## Density and volume per atom of crystals of space group P4/mmm

The following table gives calculated density and volume per atom for 10 crystals of space group P4/mmm. The calculations used MACE-MPA-0 and were carried out in MACE 0.3.16. Unlike the other columns, the mean atomic mass needs no calculation, since the formula alone determines it.

```
crystal     density (g/cm³)  volume per atom (Å³)  mean atomic mass (u)
TaMoN2                11.82                10.712                    76
CdPd5As               10.28                16.605                   103
InPd5As               10.27                16.667                   103
TiTa3O8                9.64                10.312                    60
ZnFe2Co4Si             8.02                11.411                    55
KLuSn2O6               6.83                13.301                    55
Mn6ZnAlC2              6.47                11.445                    45
Sr3ZrTi2O9             5.00                13.156                    40
LiMg6CrO8              3.61                 9.569                    21
RbKCd2Cl6              3.17                29.453                    56
```

In most rows, a higher density is paired with a higher mean atomic mass. Treat this as a tendency, not a rule. When Mn6ZnAlC2 and RbKCd2Cl6 are compared, the tendency is reversed: Mn6ZnAlC2 has the higher density, 6.47 g/cm³ against 3.17 g/cm³, yet its mean atomic mass is lower, 45 u against 56 u. Why is RbKCd2Cl6 less dense than Mn6ZnAlC2 when its atoms are heavier? They are spread out more, at 29.453 Å³ per atom compared with 11.445 Å³, and with density being mean atomic mass over volume per atom, the volume difference wins.